The table lists 18 crystals that contain zinc together with their band gap and density. All values were calculated with PBE in VASP.

| crystal | structure | band gap (eV) | density (g/cm³) |
|---|---|---|---|
| LiZnAlF6 | P-31c | 5.6 | 3.741 |
| MnZn3 | P-6m2 | 0.0 | 7.419 |
| MgZn3SnO6 | R3m | 0.2 | 5.335 |
| Zn3Cd2Hg3S8 | P3m1 | 0.3 | 5.503 |
| ZnSb4 | P2_1/c | 0.0 | 5.903 |
| Lu2Zn4CoPb4 | Pmm2 | 0.0 | 10.319 |
| Zn3Hg5SeS7 | P3m1 | 0.0 | 6.292 |
| Zn3PbTe2Se2 | Pm | 0.9 | 5.787 |
| Mn6ZnGe | P4/mmm | 0.0 | 8.037 |
| MgZn2O3 | C222 | 1.5 | 4.566 |
| Zn2Cd2TeS3 | P3m1 | 0.0 | 4.761 |
| Mg6Zn3CdO10 | Pm | 2.3 | 5.005 |
| Zr4ZnAlC2 | P-6m2 | 0.0 | 5.762 |
| ZnInCuSb2 | Pmmm | 0.0 | 6.836 |
| Zn2PbBi | Pm | 0.0 | 9.289 |
| Zn2PI | Cm | 0.0 | 5.204 |
| ZnGa2Se4 | I-42m | 1.0 | 4.965 |
| ZnCl2 | rutile | 3.0 | 3.328 |

Compare the columns for band gap and density. Where the band gap is larger, the density is mostly lower. The tendency does not hold everywhere. Take Zn3PbTe2Se2 and Zn2Cd2TeS3. The band gap of Zn3PbTe2Se2 is 0.9 eV and that of Zn2Cd2TeS3 is 0.0 eV, so Zn3PbTe2Se2 has the larger band gap. Even so, the density of Zn3PbTe2Se2 is higher than that of Zn2Cd2TeS3, 5.787 g/cm³ compared with 4.761 g/cm³. The density is highest for Lu2Zn4CoPb4 (10.319 g/cm³) and lowest for ZnCl2 (3.328 g/cm³). Averaged over the 3 crystals that contain lead, the density is 8.465 g/cm³. Averaged over all other crystals, it is 5.510 g/cm³.